Calculated density, lattice parameter a and Fermi velocity for 7 crystals with the Heusler structure (vdW-DF-cx, SIESTA). The mean atomic mass needs no calculation beyond the formula.

| crystal | mean atomic mass (u) | density (g/cm³) | a (Å) | mean Fermi velocity (×10⁵ m/s) |
|---|---|---|---|---|
| LiIn2Pt | 107.92 | 10.0 | 6.590 | 11.3 |
| InAuPd2 | 131.16 | 13.1 | 6.438 | 9.2 |
| LiIn2Rh | 84.87 | 8.3 | 6.489 | 8.9 |
| LiAl2Rh | 40.95 | 4.9 | 6.039 | 8.1 |
| LiGa2Rh | 62.32 | 7.5 | 6.055 | 7.9 |
| MgIr2Ge | 120.34 | 13.9 | 6.124 | 3.1 |
| TiCo2Sn | 71.11 | 8.6 | 6.025 | 2.2 |

The highest density in the table is that of MgIr2Ge (13.9 g/cm³), the lowest that of LiAl2Rh (4.9 g/cm³). On the whole, crystals with a higher density also have a higher mean atomic mass, though not without exception. Compare MgIr2Ge with InAuPd2: MgIr2Ge has the higher density (13.9 g/cm³ against 13.1 g/cm³) but the lower mean atomic mass (120.34 u against 131.16 u). The heavier atoms of InAuPd2 would raise its density, but a volume per atom of 16.68 Å³, against 14.36 Å³ for MgIr2Ge, more than offsets them. Hence InAuPd2 is the less dense.